Calculated densities of states near the Fermi level of crystals that contain lutetium

Listed here are densities of states near the Fermi level for 20 crystals that contain lutetium. They were obtained from calculations with GPAW at the LDA level. Mean atomic masses follow from the formula of each crystal and are not results of the calculations.

```json
[
  {"crystal": "LuH2", "structure": "fluorite", "mean atomic mass (u)": 59, "DOS within 0.2 eV of the Fermi level (states/eV per atom)": 0.19},
  {"crystal": "LuPd2Si2", "structure": "I4/mmm", "mean atomic mass (u)": 89, "DOS within 0.2 eV of the Fermi level (states/eV per atom)": 0.49},
  {"crystal": "LuIn2Bi2As", "structure": "P-6m2", "mean atomic mass (u)": 150, "DOS within 0.2 eV of the Fermi level (states/eV per atom)": 0.06},
  {"crystal": "LuHgSn", "structure": "half-Heusler", "mean atomic mass (u)": 165, "DOS within 0.2 eV of the Fermi level (states/eV per atom)": 0.60},
  {"crystal": "LuRu2Sn", "structure": "Heusler", "mean atomic mass (u)": 124, "DOS within 0.2 eV of the Fermi level (states/eV per atom)": 1.14},
  {"crystal": "LuAl3", "structure": "Cu3Au type", "mean atomic mass (u)": 64, "DOS within 0.2 eV of the Fermi level (states/eV per atom)": 0.31},
  {"crystal": "LuNi2B2C", "structure": "I4/mmm", "mean atomic mass (u)": 54, "DOS within 0.2 eV of the Fermi level (states/eV per atom)": 0.47},
  {"crystal": "LuS", "structure": "rock salt", "mean atomic mass (u)": 104, "DOS within 0.2 eV of the Fermi level (states/eV per atom)": 0.40},
  {"crystal": "LuScGaAu", "structure": "F-43m", "mean atomic mass (u)": 122, "DOS within 0.2 eV of the Fermi level (states/eV per atom)": 0.70},
  {"crystal": "Lu2SiGe", "structure": "Pmn2_1", "mean atomic mass (u)": 113, "DOS within 0.2 eV of the Fermi level (states/eV per atom)": 0.40},
  {"crystal": "LuNbSe4", "structure": "P-6m2", "mean atomic mass (u)": 97, "DOS within 0.2 eV of the Fermi level (states/eV per atom)": 1.04},
  {"crystal": "Lu3In2As5", "structure": "C2/m", "mean atomic mass (u)": 113, "DOS within 0.2 eV of the Fermi level (states/eV per atom)": 0.24},
  {"crystal": "LuNi2", "structure": "cubic Laves", "mean atomic mass (u)": 97, "DOS within 0.2 eV of the Fermi level (states/eV per atom)": 0.58},
  {"crystal": "LuZn", "structure": "CsCl type", "mean atomic mass (u)": 120, "DOS within 0.2 eV of the Fermi level (states/eV per atom)": 0.91},
  {"crystal": "Lu3InN", "structure": "Pm-3m", "mean atomic mass (u)": 131, "DOS within 0.2 eV of the Fermi level (states/eV per atom)": 0.35},
  {"crystal": "LuZnSn", "structure": "half-Heusler", "mean atomic mass (u)": 120, "DOS within 0.2 eV of the Fermi level (states/eV per atom)": 0.48},
  {"crystal": "LuPd3", "structure": "Cu3Au type", "mean atomic mass (u)": 124, "DOS within 0.2 eV of the Fermi level (states/eV per atom)": 0.63},
  {"crystal": "LuPt3", "structure": "Cu3Au type", "mean atomic mass (u)": 190, "DOS within 0.2 eV of the Fermi level (states/eV per atom)": 0.67},
  {"crystal": "LuRu2Si2", "structure": "I4/mmm", "mean atomic mass (u)": 87, "DOS within 0.2 eV of the Fermi level (states/eV per atom)": 0.51},
  {"crystal": "LuPd2Sn", "structure": "Heusler", "mean atomic mass (u)": 127, "DOS within 0.2 eV of the Fermi level (states/eV per atom)": 0.43}
]
```

Of the crystals listed, LuRu2Sn has the highest density of states near the Fermi level, at 1.14 states/eV per atom, and LuIn2Bi2As the lowest, at 0.06 states/eV per atom. In these data the mean atomic mass is not a useful indicator of the density of states near the Fermi level. A similar mean atomic mass does not imply a similar density of states near the Fermi level: LuRu2Sn and LuScGaAu have mean atomic masses of 124 u and 122 u, but densities of states near the Fermi level of 1.14 states/eV per atom and 0.70 states/eV per atom.